Calculated surface energy, density of states near the Fermi level and mean nearest-neighbour distance of films with (0001) faces

For 13 films with (0001) faces, we calculated the surface energy, density of states near the Fermi level and mean nearest-neighbour distance with r2SCAN, using VASP. The results are collected in the table below.

```json
[
  {"crystal": "Cu3Sn(0001)", "crystal structure": "P6_3/mmc", "film": "4.3 Å", "surface energy (J/m²)": 1.030, "DOS within 0.2 eV of the Fermi level (states/eV per atom)": 0.51, "mean nearest-neighbour distance (Å)": 2.586},
  {"crystal": "HfTi3(0001)", "crystal structure": "P6_3/mmc", "film": "9.3 Å", "surface energy (J/m²)": 2.099, "DOS within 0.2 eV of the Fermi level (states/eV per atom)": 1.45, "mean nearest-neighbour distance (Å)": 2.788},
  {"crystal": "Sb(0001)", "crystal structure": "R-3m", "film": "7.4 Å", "surface energy (J/m²)": 0.156, "DOS within 0.2 eV of the Fermi level (states/eV per atom)": 0.10, "mean nearest-neighbour distance (Å)": 2.930},
  {"crystal": "NbSi2(0001)", "crystal structure": "P6_422", "film": "11.0 Å", "surface energy (J/m²)": 2.420, "DOS within 0.2 eV of the Fermi level (states/eV per atom)": 0.71, "mean nearest-neighbour distance (Å)": 2.577},
  {"crystal": "Ga(0001)", "crystal structure": "R-3m", "film": "6.1 Å", "surface energy (J/m²)": 0.608, "DOS within 0.2 eV of the Fermi level (states/eV per atom)": 0.41, "mean nearest-neighbour distance (Å)": 2.505},
  {"crystal": "Cu(0001)", "crystal structure": "hcp", "film": "22.7 Å", "surface energy (J/m²)": 1.557, "DOS within 0.2 eV of the Fermi level (states/eV per atom)": 0.32, "mean nearest-neighbour distance (Å)": 2.528},
  {"crystal": "Ni3Sn(0001)", "crystal structure": "P6_3/mmc", "film": "6.3 Å", "surface energy (J/m²)": 1.565, "DOS within 0.2 eV of the Fermi level (states/eV per atom)": 1.21, "mean nearest-neighbour distance (Å)": 2.532},
  {"crystal": "Ag(0001)", "crystal structure": "R-3m", "film": "4.7 Å", "surface energy (J/m²)": 0.905, "DOS within 0.2 eV of the Fermi level (states/eV per atom)": 0.28, "mean nearest-neighbour distance (Å)": 2.884},
  {"crystal": "Bi(0001)", "crystal structure": "R-3m", "film": "15.5 Å", "surface energy (J/m²)": 0.173, "DOS within 0.2 eV of the Fermi level (states/eV per atom)": 0.10, "mean nearest-neighbour distance (Å)": 3.073},
  {"crystal": "Hf(0001)", "crystal structure": "hcp", "film": "7.5 Å", "surface energy (J/m²)": 2.033, "DOS within 0.2 eV of the Fermi level (states/eV per atom)": 1.73, "mean nearest-neighbour distance (Å)": 3.043},
  {"crystal": "Ni3S2(0001)", "crystal structure": "R32", "film": "4.7 Å", "surface energy (J/m²)": 1.438, "DOS within 0.2 eV of the Fermi level (states/eV per atom)": 1.16, "mean nearest-neighbour distance (Å)": 2.175},
  {"crystal": "V3S4(0001)", "crystal structure": "P6_3/m", "film": "8.0 Å", "surface energy (J/m²)": 1.008, "DOS within 0.2 eV of the Fermi level (states/eV per atom)": 0.86, "mean nearest-neighbour distance (Å)": 2.270},
  {"crystal": "Ti(0001)", "crystal structure": "hcp", "film": "7.0 Å", "surface energy (J/m²)": 2.262, "DOS within 0.2 eV of the Fermi level (states/eV per atom)": 2.10, "mean nearest-neighbour distance (Å)": 2.792}
]
```

Crystals with a higher density of states near the Fermi level tend to have a higher surface energy as well, though not necessarily without exceptions. Ni3Sn(0001) and NbSi2(0001) run against this pattern. Ni3Sn(0001) has the higher density of states near the Fermi level (1.21 states/eV per atom vs. 0.71 states/eV per atom), and still its surface energy, 1.565 J/m², is lower than the 2.420 J/m² found for NbSi2(0001).